## Table of minimum direct gap and volume per atom for crystals that contain titanium

Listed here are 13 crystals that contain titanium with their minimum direct gap and volume per atom. The values were calculated with r2SCAN+D3(BJ), using GPAW 26.7.0. The mean atomic mass is not a calculated result but follows directly from the formula.

```json
[
  {"crystal": "MgTiO3 (P4mm)", "minimum direct gap (eV)": 3.7, "volume per atom (Å³)": 12.2, "mean atomic mass (u)": 24},
  {"crystal": "TiCl2F2 (Cmmm)", "minimum direct gap (eV)": 1.6, "volume per atom (Å³)": 22.4, "mean atomic mass (u)": 31},
  {"crystal": "TiS3 (P2_1/m)", "minimum direct gap (eV)": 0.5, "volume per atom (Å³)": 18.4, "mean atomic mass (u)": 36},
  {"crystal": "TiS2 (P6_3mc)", "minimum direct gap (eV)": 0.6, "volume per atom (Å³)": 19.3, "mean atomic mass (u)": 37},
  {"crystal": "TiCl4 (P2/c)", "minimum direct gap (eV)": 2.8, "volume per atom (Å³)": 24.4, "mean atomic mass (u)": 38},
  {"crystal": "ZrTi2S6 (P-3m1)", "minimum direct gap (eV)": 0.6, "volume per atom (Å³)": 20.2, "mean atomic mass (u)": 42},
  {"crystal": "TiSeS (R3m)", "minimum direct gap (eV)": 0.9, "volume per atom (Å³)": 20.7, "mean atomic mass (u)": 53},
  {"crystal": "MgTiSe3 (P4mm)", "minimum direct gap (eV)": 1.3, "volume per atom (Å³)": 28.5, "mean atomic mass (u)": 62},
  {"crystal": "Zr2TiSe6 (C2/m)", "minimum direct gap (eV)": 0.4, "volume per atom (Å³)": 24.2, "mean atomic mass (u)": 78},
  {"crystal": "TiSn2Se5S (P3m1)", "minimum direct gap (eV)": 0.5, "volume per atom (Å³)": 24.2, "mean atomic mass (u)": 79},
  {"crystal": "TiPbBr6 (P312)", "minimum direct gap (eV)": 1.6, "volume per atom (Å³)": 33.0, "mean atomic mass (u)": 92},
  {"crystal": "ZrHf2TiSe8 (P-3m1)", "minimum direct gap (eV)": 0.4, "volume per atom (Å³)": 24.4, "mean atomic mass (u)": 94},
  {"crystal": "Hf3TiSe8 (C2/m)", "minimum direct gap (eV)": 0.3, "volume per atom (Å³)": 24.4, "mean atomic mass (u)": 101}
]
```

At one end of the range stands TiPbBr6, with a volume per atom of 33.0 Å³. At the other stands MgTiO3, with 12.2 Å³. As a rule, though not without exceptions, the crystals whose mean atomic mass is higher also have the larger volume per atom. One exception is Zr2TiSe6: its mean atomic mass of 78 u is higher than the 38 u of TiCl4, but its volume per atom, 24.2 Å³, is smaller than that of TiCl4, 24.4 Å³.